## Crystals with the Heusler structure compared by volume per atom, density and formation energy

We start from 12 crystals with the Heusler structure. For each of them the table gives the volume per atom, density and formation energy, calculated at the PBEsol level with VASP 6.6.1.

```
crystal	volume per atom (Å³)	density (g/cm³)	formation energy (eV/atom)
ZnNi2C	9.77	8.28	0.8123
GaCoRe2	13.14	15.83	0.2646
Ta2GaMo	16.26	13.47	-0.0001
AlFe2Sn	12.97	8.24	-0.1014
GaCuAu2	15.07	14.52	-0.1236
LiInAg2	17.21	8.14	-0.2310
LiGaAg2	15.23	7.97	-0.2412
LiAlAg2	15.17	6.83	-0.2670
TbGaAg2	19.13	9.64	-0.3095
Li2LaIn	21.70	5.12	-0.3309
PrCdAu2	21.28	12.63	-0.5596
ScTaRu2	15.55	11.43	-0.5892
```

Compare the volume per atom with the formation energy: where the first is larger, the second is usually lower. Ta2GaMo and LiAlAg2 go against this. The volume per atom is larger for Ta2GaMo (16.26 Å³) than for LiAlAg2 (15.17 Å³), whereas the formation energy of Ta2GaMo, -0.0001 eV/atom, is higher than that of LiAlAg2, -0.2670 eV/atom. Along LiAlAg2 15.17 Å³, LiGaAg2 15.23 Å³, LiInAg2 17.21 Å³, where a single element is replaced by the next one down its group, the volume per atom increases steadily.